## Table of outward shift of the neighbours and maximum shift of a host atom for point defects in crystals that contain tellurium

The table lists outward shift of the neighbours and maximum shift of a host atom for 10 point defects in crystals that contain tellurium, calculated with PBEsol in VASP 6.6.1.

| crystal | crystal structure | defect | mean outward shift of neighbours (Å) | max. shift of a host atom (Å) |
|---|---|---|---|---|
| SbTe2 | CdI2 type | Sb-on-Te antisite, cell of 27 atoms | -0.048 | 0.09 |
| Cd6TeSe5 | Cm | Se vacancy (site 5 of 5), cell of 23 atoms | -0.242 | 1.23 |
| CdPbTe2 | R-3m | Te-on-Pb antisite, cell of 28 atoms | -0.048 | 0.06 |
| SnPb4Te5 | C2/m | Pb vacancy (site 2 of 2), cell of 29 atoms | 0.002 | 0.18 |
| BiSb3Te2Se4 | – | Se vacancy (site 2 of 4), sheet, cell of 19 atoms | -0.040 | 0.11 |
| PbTe | I4/mmm | Te vacancy, +1% biaxial strain in the (001) plane, cell of 31 atoms | -0.105 | 0.54 |
| Zr2GaBiTe2 | P-4m2 | Ga vacancy, cell of 23 atoms | -0.026 | 0.15 |
| CdHgTeS | P3m1 | S-on-Cd antisite, cell of 36 atoms | -0.125 | 0.39 |
| Zn6Te3Se2S | Pm | Se vacancy (site 1 of 2), cell of 23 atoms | -0.082 | 0.79 |
| Cd4Te2SeS | Pm | Te vacancy (site 1 of 2), cell of 31 atoms | -0.326 | 0.82 |

A larger maximum shift of a host atom generally goes with a smaller outward shift of the neighbours here, though not in every case. The tendency fails for the Pb vacancy in SnPb4Te5 compared with the Te-on-Pb antisite in CdPbTe2. Its maximum shift of a host atom is larger (0.18 Å against 0.06 Å), but its outward shift of the neighbours is larger (0.002 Å against -0.048 Å).